Calculated mean nearest-neighbour distance and band gap are given below for 13 crystals of space group R-3c. All values were obtained with LDA using SIESTA 5.4.2.

```
crystal   mean nearest-neighbour distance (Å)  band gap (eV)
YAlO3                                    1.94          5.068
Sc2O3                                    2.04          4.178
LiTaO3                                   1.94          3.242
Al2S3                                    2.36          2.293
Bi2O3                                    2.30          1.788
SO3                                      1.68          1.681
GaCl3                                    2.38          1.602
TaCuO3                                   1.96          0.830
IrTe6Cl3                                 2.71          0.768
GaBr3                                    2.55          0.567
Al5Mo                                    2.69          0.000
TaAl5                                    2.71          0.000
Li2I3                                    2.80          0.000
```

The band gap and the mean nearest-neighbour distance tend to move in opposite directions across the table. Sc2O3 does not follow this pattern: its mean nearest-neighbour distance is larger than that of SO3 (2.04 Å against 1.68 Å), yet its band gap is larger (4.178 eV against 1.681 eV). The largest mean nearest-neighbour distance here belongs to Li2I3 (2.80 Å), and the smallest to SO3 (1.68 Å). Although the mean nearest-neighbour distance is nearly equal for YAlO3 and TaCuO3 (1.94 Å against 1.96 Å), their band gap differs markedly: 5.068 eV against 0.830 eV.